# Computed distance to the site's neighbours and change in volume per atom for a set of point defects in crystals that contain oxygen

The table below lists the distance to the site's neighbours and change in volume per atom of 9 point defects in crystals that contain oxygen, all calculated with PET-MAD-S 1.6 in UPET 0.3.1.

| crystal | crystal structure | defect | mean distance to neighbours (Å) | change in volume (%) |
|---|---|---|---|---|
| BaCaGa4O8 | Imm2 | 12.5% Cl | 2.3726 | 11.0 |
| MgAl2O4 | Cmcm | 6.25% S | 2.2113 | 7.9 |
| In2O3 | R-3c | 25% Sn | 2.1480 | 1.6 |
| MgZn3O4 | P3m1 | 4.17% Sn | 2.1088 | 1.3 |
| LaGaO3 | R-3c | 4.17% F | 2.1262 | 1.0 |
| Y4ZrHfO10 | Amm2 | Ca-doped, cell of 32 atoms | 2.3347 | 0.1 |
| ZnCdSn2O6 | R3 | Ta-doped, cell of 40 atoms | 2.0055 | -0.1 |
| Re3MoO12 | Pmmm | V-doped, cell of 32 atoms | 1.8714 | -0.2 |
| AlGaO3 | R3c | 12.5% Si | 1.8249 | -0.5 |

If you sort the table by distance to the site's neighbours, you will find that a larger distance to the site's neighbours generally means a larger change in volume per atom. Look at Ca-doped Y4ZrHfO10 and In2O3 with 25% Sn to see that the rule is not strict: Ca-doped Y4ZrHfO10 has a larger distance to the site's neighbours (2.3347 Å against 2.1480 Å), but a smaller change in volume per atom (0.1 % against 1.6 %). The change in volume per atom is largest for BaCaGa4O8 with 12.5% Cl (11.0 %) and smallest for AlGaO3 with 12.5% Si (-0.5 %).